This memo covers 15 crystals of space group Cm that contain oxygen. Their volume per atom and minimum direct gap were calculated with VASP using r2SCAN, and the results are tabulated below. The mean atomic mass is derived from the formula, not from the calculations.

```
crystal	mean atomic mass (u)	volume per atom (Å³)	minimum direct gap (eV)
Al3GaO6	24.67	9.614	4.71
Al2SiGeO7	24.24	10.425	4.52
Al2GaInO6	33.45	10.775	3.17
MgZr2ZnO6	36.81	11.010	3.27
Ba2SrTi3O9	43.32	12.647	2.80
Nb2O5	37.97	12.828	3.06
LaY2Sc3O9	39.71	12.946	3.93
HfTiO4	48.39	13.217	3.62
BaSrHfTiO6	54.73	13.224	2.94
ZrTiSnPb3O9	68.23	13.724	3.36
W3MoO12	52.47	14.044	1.52
TiGeN2O	32.90	14.199	2.47
LaNb2AlO8	39.97	14.472	3.55
La3LuO6	68.77	15.527	4.36
MgCd7O8	58.70	15.820	0.49
```

Of the crystals listed, MgCd7O8 has the largest volume per atom (15.820 Å³) and Al3GaO6 the smallest (9.614 Å³). Crystals whose volume per atom is larger mostly show a higher mean atomic mass as well.

This does not hold for every pair. TiGeN2O has the larger volume per atom (14.199 Å³ against 12.647 Å³ for Ba2SrTi3O9), yet its mean atomic mass is lower: 32.90 u against 43.32 u. The comparison of LaNb2AlO8 with BaSrHfTiO6 also runs counter to the pattern. The volume per atom is larger for LaNb2AlO8 (14.472 Å³ against 13.224 Å³), whereas the mean atomic mass of LaNb2AlO8 is lower (39.97 u against 54.73 u). Splitting the table, the 4 crystals that contain aluminium give a mean volume per atom of 11.322 Å³ and the others 13.562 Å³. Although the volume per atom of W3MoO12 (14.044 Å³) is close to that of TiGeN2O (14.199 Å³), their mean atomic masses differ markedly: 52.47 u against 32.90 u.